Crystals that contain aluminium: maximum zone-centre phonon frequency without LO shift, elastic constant C11, Young's modulus and elastic constant C33

For 12 crystals that contain aluminium we ran PET-MAD-S 1.6 calculations in UPET 0.3.1. The table shows the resulting maximum zone-centre phonon frequency without LO shift, elastic constant C11, Young's modulus and elastic constant C33.

| crystal | max. phonon at Γ, no LO shift (cm⁻¹) | C11 (GPa) | Young's modulus (GPa) | C33 (GPa) |
|---|---|---|---|---|
| Al2In (CdI2 type) | 298.9 | 85 | 32 | 95.23 |
| LaAlGaSb3 (P3m1) | 302.9 | 69 | 48 | 92.92 |
| AlCuAu2 (I-4m2) | 216.6 | 161 | 64 | 190.14 |
| AlCu2Ag (R-3m) | 297.5 | 221 | 92 | 236.92 |
| AlGa2In3P6 (P3m1) | 447.5 | 126 | 98 | 158.94 |
| AlGa5As2P4 (P3m1) | 466.9 | 138 | 113 | 177.22 |
| AlBSbP (P3m1) | 656.5 | 171 | 138 | 217.46 |
| YAl2InN4 (I-4) | 703.3 | 231 | 169 | 166.91 |
| TiTa5Al2C4 (P3m1) | 662.1 | 292 | 272 | 248.07 |
| HfTaAlC (P-3m1) | 623.6 | 292 | 281 | 280.94 |
| Sc4AlN5 (I4/m) | 606.7 | 421 | 393 | 400.01 |
| ScAl2GaN4 (R-3m) | 797.8 | 513 | 417 | 564.54 |

If you compare pairs of crystals, the one with the higher maximum zone-centre phonon frequency without LO shift mostly also has the higher Young's modulus. An example that breaks the pattern: YAl2InN4 (maximum zone-centre phonon frequency without LO shift 703.3 cm⁻¹, Young's modulus 169 GPa) and Sc4AlN5 (maximum zone-centre phonon frequency without LO shift 606.7 cm⁻¹, Young's modulus 393 GPa). Although the maximum zone-centre phonon frequency without LO shift of YAl2InN4 is higher, its Young's modulus is lower.

Among these crystals, ScAl2GaN4 has the highest maximum zone-centre phonon frequency without LO shift (797.8 cm⁻¹) and AlCuAu2 the lowest (216.6 cm⁻¹). Averaged over the 3 crystals that contain nitrogen, the maximum zone-centre phonon frequency without LO shift is 702.6 cm⁻¹, compared with 441.4 cm⁻¹ for the rest.